Band gap and electron affinity for a set of films with (11-20) faces that contain tellurium

Calculations with PBE, performed in GPAW, provide the band gap and electron affinity of the 14 films with (11-20) faces that contain tellurium gathered in the following table.

| crystal | crystal structure | film | band gap (eV) | electron affinity (eV) |
|---|---|---|---|---|
| Mg3TeSeS(11-20) | P3m1 | 4.3 Å | 2.990 | 3.154 |
| CdTe(11-20) | wurtzite | 4.7 Å | 2.202 | 3.384 |
| CdPbTeSe(11-20) | R3m | 4.4 Å | 2.006 | 3.230 |
| Cd3TeSe2(11-20) | P3m1 | 4.5 Å | 1.879 | 3.761 |
| MgCdTe2(11-20) | R3m | 13.9 Å | 1.677 | 3.876 |
| Zn2TeSe(11-20) | R3m | 8.4 Å | 1.674 | 3.784 |
| ZnCd2Te3(11-20) | P3m1 | 9.2 Å | 1.460 | 3.851 |
| ZnBeTeS(11-20) | R3m | 5.9 Å | 1.410 | 4.079 |
| HgZnTe2(11-20) | P3m1 | 9.0 Å | 1.244 | 4.019 |
| Al4TeC2S(11-20) | – | 7 Å, S at the surface | 1.099 | 4.017 |
| CdHgTeSe(11-20) | R3m | 6.8 Å | 1.073 | 4.207 |
| SnPbTeS(11-20) | R3m | 8.8 Å | 0.952 | 3.617 |
| Ge2SnTeSe2(11-20) | P3m1 | 6.2 Å | 0.653 | 4.210 |
| CdSnTe3(11-20) | R3m | 6.5 Å | 0.266 | 4.789 |

The electron affinity ranges from 3.154 eV for Mg3TeSeS(11-20) to 4.789 eV for CdSnTe3(11-20). The electron affinity and the band gap broadly move in opposite directions: where the electron affinity is larger, the band gap is usually smaller.

Among the departures from this tendency is MgCdTe2(11-20). Its electron affinity of 3.876 eV exceeds the 3.617 eV of SnPbTeS(11-20), whereas its band gap (1.677 eV) is larger than the 0.952 eV found for SnPbTeS(11-20). A second exception concerns ZnBeTeS(11-20) and Al4TeC2S(11-20). Although ZnBeTeS(11-20) has the larger electron affinity (4.079 eV against 4.017 eV), its band gap is larger than that of Al4TeC2S(11-20) (1.410 eV against 1.099 eV). The 3 crystals that contain tin have a mean electron affinity of 4.205 eV, compared with 3.760 eV for the rest.